### Band gaps in a set of crystals of space group P-31m

Here we look at 6 crystals of space group P-31m. Their band gaps were calculated with PBEsol, using VASP 6.6.1, and are given in the table. All crystal structures come from an earlier relaxation with PBE. Only the mean atomic mass is not a calculated result here. It follows from the formula alone.

| crystal | band gap (eV) | mean atomic mass (u) |
|---|---|---|
| ZrW5N6 | 0.00 | 91 |
| BaSb2O6 | 2.78 | 53 |
| HfW5N6 | 0.00 | 98 |
| PbSb2O6 | 1.83 | 61 |
| Zr10CuAuSn6 | 0.00 | 105 |
| Li2HfF6 | 7.42 | 34 |

Crystals with a larger band gap mostly have a lower mean atomic mass.